Formation energy and mean nearest-neighbour distance of crystals that contain gallium

The table lists the formation energy and mean nearest-neighbour distance of 13 crystals that contain gallium, as calculated with SevenNet-l3i5 in SevenNet.

```
crystal     structure  formation energy (eV/atom)  mean nearest-neighbour distance (Å)
Cr2GaCo       Heusler                        0.09                                2.524
Ga4BiSb3        P-4m2                       -0.09                                2.696
GaSbTe3          Immm                       -0.10                                3.071
Al2GaInSb4        R3m                       -0.14                                2.710
GaInP2          P-4m2                       -0.31                                2.449
AlGa2SbN4       P-42m                       -0.32                                1.992
LuGaB4           Cmmm                       -0.34                                1.973
AlGaS3            R-3                       -0.75                                2.396
Ti2GaN            R3m                       -1.22                                2.258
YSc2GaN4         R-3m                       -1.37                                2.271
ScGa3O6            Cm                       -2.27                                1.897
LuAlGa2O6          Cm                       -2.56                                1.873
Al2GaF9        P4/mmm                       -3.26                                1.834
```

Crystals with a larger mean nearest-neighbour distance tend to have a higher formation energy as well. An exception is formed by YSc2GaN4 and LuGaB4: the mean nearest-neighbour distance of YSc2GaN4 (2.271 Å) is larger than that of LuGaB4 (1.973 Å), yet its formation energy (-1.37 eV/atom) is lower than that of LuGaB4 (-0.34 eV/atom). A further exception is given by GaSbTe3 and Cr2GaCo. The mean nearest-neighbour distance of GaSbTe3 (3.071 Å) is larger than that of Cr2GaCo (2.524 Å), yet the formation energy of GaSbTe3 (-0.10 eV/atom) is lower than that of Cr2GaCo (0.09 eV/atom). For the 4 crystals that contain antimony, the formation energy averages -0.16 eV/atom, whereas the remaining crystals average -1.33 eV/atom. Among the crystals listed, Cr2GaCo has the highest formation energy, at 0.09 eV/atom, and Al2GaF9 the lowest, at -3.26 eV/atom.

Whether each of these crystals can actually be made is not shown by such calculations, and some are known only on paper.